### Crystals of space group R-3c: Young's modulus and volume per atom

The table lists the Young's modulus and volume per atom of 14 crystals of space group R-3c, all calculated with PBEsol in VASP.

| crystal | Young's modulus (GPa) | volume per atom (Å³) |
|---|---|---|
| IrF3 | 76 | 12.116 |
| Rh2O3 | 280 | 10.413 |
| NbCuO3 | 122 | 10.908 |
| LiWO3 | 229 | 10.466 |
| ZnSe3C | 51 | 19.843 |
| CaCS3 | 32 | 22.200 |
| GaF3 | 99 | 11.716 |
| SeO3 | 279 | 9.741 |
| ZnCS3 | 72 | 16.713 |
| CdGeO3 | 242 | 10.403 |
| Ga2S3 | 85 | 17.955 |
| SO3 | 457 | 7.768 |
| Al2O3 | 383 | 8.564 |
| MgGeO3 | 140 | 10.834 |

We find the highest Young's modulus for SO3, at 457 GPa, and the lowest Young's modulus for CaCS3, at 32 GPa. On the whole, the crystals with the larger volume per atom have the lower Young's modulus.

The tendency fails for Rh2O3 against SeO3: the volume per atom of Rh2O3 is larger (10.413 Å³ versus 9.741 Å³), and still its Young's modulus is higher (280 GPa versus 279 GPa). The 8 crystals that contain oxygen have a mean Young's modulus of 266 GPa, while the others average 69 GPa.